Values: density, band gap and volume per atom of 8 crystals of space group I4_1/amd, obtained from r2SCAN+D3(BJ) calculations run in VASP. Unlike the other columns, the mean atomic mass is fixed by the formula.

```
crystal,mean atomic mass (u),density (g/cm³),band gap (eV),volume per atom (Å³)
H2O,6,1.687,6.29,5.9
CuO2,32,5.052,0.00,10.5
MoO2,43,5.500,0.00,12.9
ZrSe2,83,5.257,0.15,26.2
AuBr,138,8.227,2.14,27.9
TeCl4,54,3.054,3.27,29.3
TeBr4,89,4.328,2.62,34.3
TeI4,127,4.937,1.80,42.7
```

Going down the group, the band gap falls throughout: TeCl4 3.27 eV, TeBr4 2.62 eV, TeI4 1.80 eV. Broadly, band gap and density run opposite, so a larger band gap usually means a lower density. AuBr goes against this: its band gap is larger than that of CuO2 (2.14 eV against 0.00 eV), yet its density is higher (8.227 g/cm³ against 5.052 g/cm³).